The following table reports calculated transverse speed of sound, density and formation energy for 6 crystals that contain fluorine, obtained with PBEsol+D3 in SIESTA.

```
crystal         structure  transverse speed of sound (km/s)  density (g/cm³)  formation energy (eV/atom)
Ca4H7F              P-43m                              4.11            2.032                     −1.1431
Ca4H3F5             P-43m                              3.73            2.748                     −2.8702
CaCdF4               Pmmn                              2.69            4.805                     −3.2095
Rb4ClF3             Pm-3m                              1.95            3.474                     −2.6709
Ag2SiF6             Fm-3m                              1.81            5.502                     −2.3081
KPbF3    cubic perovskite                              1.66            4.751                     −2.6078
```

A higher transverse speed of sound is, for most of the crystals, accompanied by a lower density. For CaCdF4 and Rb4ClF3 the trend is reversed: CaCdF4 has the higher transverse speed of sound of the two (2.69 km/s against 1.95 km/s), while its density is higher (4.805 g/cm³ against 3.474 g/cm³). Separating the 3 crystals that contain calcium from the rest gives mean values of the transverse speed of sound of 3.51 km/s and 1.81 km/s, respectively. The transverse speed of sound ranges from 1.66 km/s for KPbF3 to 4.11 km/s for Ca4H7F.